Below you'll find mean nearest-neighbour distance, bulk modulus, Young's modulus and longitudinal speed of sound for 11 crystals of two elements. These are calculated values (r2SCAN+rVV10, run in VASP 6.6.1).

```
crystal,mean nearest-neighbour distance (Å),bulk modulus (GPa),Young's modulus (GPa),longitudinal speed of sound (km/s)
WN (WC type),2.1872,422.1,482.6,6.42
Ru3W (Cu3Au type),2.7092,341.9,474.6,6.41
NbO (Pm-3m),2.1048,264.6,402.2,8.12
ScPd3 (Cu3Au type),2.8044,167.3,180.9,5.17
Hf2Pd (I4/mmm),2.8608,149.6,160.1,4.13
HfAg3 (Cu3Au type),2.9574,121.8,76.3,3.73
ScSe (NiAs type),2.7407,89.6,134.6,5.67
ScGa3 (Cu3Au type),2.8696,86.1,116.6,4.83
Si7Pb (I-42m),2.3855,84.9,137.3,6.46
HgTe (zinc blende),2.8320,42.6,36.3,2.79
CsAu (CsCl type),3.6429,16.8,23.3,1.99
```

The largest mean nearest-neighbour distance here belongs to CsAu, at 3.6429 Å. The smallest mean nearest-neighbour distance belongs to NbO, at 2.1048 Å. There is a general tendency for the mean nearest-neighbour distance to be smaller where the longitudinal speed of sound is higher, with some exceptions. ScGa3 and HgTe go against it. The longitudinal speed of sound of ScGa3 is higher than that of HgTe (4.83 km/s and 2.79 km/s), but the mean nearest-neighbour distance of ScGa3 is larger: 2.8696 Å compared with 2.8320 Å.